The electronic permittivity and band gap of 7 crystals of space group P3m1 were obtained from PBE calculations run in VASP, and the results are tabulated here.

```
crystal       electronic relative permittivity  band gap (eV)
MgSiN2                                    4.75           1.46
ZnBeS2                                    5.54           3.11
BaSr2Ti2SnO9                              5.46           2.45
ScAlAs2                                   9.73           1.52
LuBiO3                                    6.08           1.98
YAl3N4                                    5.68           2.30
Al2GaP3                                   8.93           1.61
```

Within this table, no clear connection was found between the band gap of a crystal and its electronic permittivity.